Single layers that contain selenium and their band gap and mean nearest-neighbour distance

Below are 18 single layers that contain selenium. We calculated their band gap and mean nearest-neighbour distance with WC, using SIESTA.

| crystal | band gap (eV) | mean nearest-neighbour distance (Å) |
|---|---|---|
| Bi4Te3Se2S | 0.905 | 2.9806 |
| BiSb5Se9 | 0.579 | 2.8473 |
| SnSe2 | 0.771 | 2.7384 |
| ZrSnSe4 | 0.000 | 2.7082 |
| HfSnSe4 | 0.000 | 2.6909 |
| ZrHf2Se6 | 0.535 | 2.6718 |
| Sn2Se3S | 0.784 | 2.6713 |
| GeSnSe4 | 0.250 | 2.6277 |
| HfNbSe4 | 0.000 | 2.6262 |
| NbSe2 | 0.000 | 2.6094 |
| TiSnSe4 | 0.000 | 2.6052 |
| GaTlSeS | 1.368 | 2.5557 |
| GaInSeS | 1.940 | 2.5159 |
| TaNbSe2S2 | 0.000 | 2.5066 |
| HfVSe2S2 | 0.000 | 2.4646 |
| ReSeS | 0.000 | 2.4509 |
| Al4TeSeS2 | 1.342 | 2.3948 |
| Fe8Te3SeS4 | 0.000 | 2.2184 |

Of all crystals in the table, Bi4Te3Se2S has the largest mean nearest-neighbour distance (2.9806 Å). Fe8Te3SeS4 has the smallest mean nearest-neighbour distance (2.2184 Å). Mean nearest-neighbour distance and band gap seem unrelated in this set of crystals. Neither follows the other in a clear way. GaInSeS and TaNbSe2S2 have almost the same mean nearest-neighbour distance, 2.5159 Å and 2.5066 Å. Their band gap differs clearly: 1.940 eV for GaInSeS, 0.000 eV for TaNbSe2S2.